# Energy above the bulk, band gap, layer spacing and mean nearest-neighbour distance for a set of sheets that contain bromine

The table lists energy above the bulk, band gap, layer spacing and mean nearest-neighbour distance for 13 sheets that contain bromine. All values were obtained from r2SCAN+D3(BJ) calculations in VASP 6.6.1.

| crystal | form | energy above the bulk (J/m²) | band gap (eV) | layer spacing (Å) | mean nearest-neighbour distance (Å) |
|---|---|---|---|---|---|
| WAsBr | 3 layers | 0.8 | 0.00 | 6.8048 | 2.572 |
| La2GeBr2 | 2 layers | 0.2 | 0.65 | 9.9794 | 3.076 |
| TiPBr | 2 layers | 0.4 | 1.01 | 6.0991 | 2.493 |
| MoTe4Br | 2 layers | 0.3 | 1.17 | 6.6563 | 2.756 |
| Ag2IBr | 2 layers | 0.3 | 1.66 | 7.1010 | 2.774 |
| NbS2Br2 | 2 layers | 0.3 | 1.82 | 6.5447 | 2.389 |
| IrBr3 | 2 layers | 0.3 | 1.93 | 6.0462 | 2.496 |
| AuBr | 2 layers | 0.3 | 2.05 | 6.3139 | 2.478 |
| ZrBrN | 3 layers | 0.2 | 2.23 | 8.7220 | 2.346 |
| SbBr3 | 3 layers | 0.2 | 3.00 | 6.4056 | 2.611 |
| ZrPbBr6 | 2 layers | 0.2 | 3.00 | 6.3266 | 2.685 |
| BiBr3 | 2 layers | 0.2 | 3.25 | 6.4647 | 2.877 |
| CdBr2 | 5 layers | 0.2 | 3.53 | 6.3345 | 2.787 |

We find the smallest band gap for WAsBr, 0.00 eV, and the largest for CdBr2, 3.53 eV. The data show a tendency for band gap to be smaller where energy above the bulk is higher. For AuBr and La2GeBr2, the trend is reversed: 0.3 J/m² against 0.2 J/m² in energy above the bulk, but 2.05 eV against 0.65 eV in band gap, so the band gap of AuBr is larger.